For 15 crystals that contain silicon I ran PBE calculations in VASP to get the density, minimum optical phonon frequency, maximum zone-centre phonon frequency without LO shift and mean nearest-neighbour distance. The values are in the table.

| crystal | density (g/cm³) | min. optical phonon at Γ (cm⁻¹) | max. phonon at Γ, no LO shift (cm⁻¹) | mean nearest-neighbour distance (Å) |
|---|---|---|---|---|
| Si5SnC6 (Cm) | 4.04 | 183.95 | 842.9 | 1.9105 |
| ZrCoSi2 (P4/mmm) | 5.96 | −80.05 | 376.0 | 2.7183 |
| MgSiN2 (Pna2_1) | 3.08 | 213.99 | 930.6 | 1.8355 |
| TiTaSi2 (Immm) | 7.74 | 47.39 | 375.2 | 2.5797 |
| MgSiO3 (R32) | 3.74 | 214.56 | 801.4 | 1.8558 |
| TiSi2SnO8 (Pmmm) | 4.92 | −157.70 | 868.4 | 1.8479 |
| HfSiSe4 (Cmmm) | 6.06 | −86.02 | 357.0 | 2.5289 |
| Si5Sn (P3m1) | 3.15 | 67.76 | 476.6 | 2.4003 |
| SiGe2Sn (Pmm2) | 4.69 | 71.00 | 338.1 | 2.5207 |
| Ru2SiAs (Heusler) | 9.27 | 154.98 | 256.4 | 2.6090 |
| Si9Pb (I-4) | 3.47 | 96.93 | 486.4 | 2.3968 |
| NiPtSi (I-4m2) | 10.98 | 194.65 | 354.9 | 2.4010 |
| ZrSiN2O (P2_1) | 3.37 | 119.77 | 931.2 | 1.7562 |
| Si2GeSnO8 (Cmmm) | 5.45 | 153.15 | 835.3 | 1.8404 |
| VNi2Si (Pmm2) | 6.99 | 119.19 | 329.3 | 2.4464 |

The density of NiPtSi, 10.98 g/cm³, is the highest density here, while that of MgSiN2, 3.08 g/cm³, is the lowest density. Crystals with a higher maximum zone-centre phonon frequency without LO shift mostly have a lower density, though not in every case. Compare TiSi2SnO8 and Si5Sn. The maximum zone-centre phonon frequency without LO shift of TiSi2SnO8 is higher (868.4 cm⁻¹ against 476.6 cm⁻¹), and still its density is higher (4.92 g/cm³ against 3.15 g/cm³).

A note on the phonon frequencies: I list imaginary frequencies as negative numbers. Where one appears, the structure is not stable in this form.